## Comparing net spin moments per atom in crystals that contain silicon

The table below collects the net spin moments per atom for 7 crystals that contain silicon, computed with r2SCAN+rVV10 in the unnamed code. Just so it's clear where the structures come from, they had been relaxed with r2SCAN beforehand, not with the method used for these values. Keep in mind that the mean atomic mass is not an output of the calculations, because the formula fixes it.

```
crystal	structure	net moment per atom (μB)	mean atomic mass (u)
VCo2SiGe	Cmcm	0.57	53.90
V2Co4Si3Ge	Amm2	0.53	49.45
Fe2SiGe	P2_1	0.60	53.10
CaCo2Si4O12	C2	0.42	24.33
V2Co4SiGe3	Amm2	0.59	58.36
AlCo2Si	P2_1	0.26	43.23
CaMn2Si4O12	C2	0.42	23.91
```

There's a trend here: go to a larger net spin moment per atom and the mean atomic mass tends to be higher too. Take CaMn2Si4O12 and AlCo2Si, though. The net spin moment per atom of CaMn2Si4O12 is larger, 0.42 μB to 0.26 μB, but its mean atomic mass, at 23.91 u, is lower than the 43.23 u of AlCo2Si.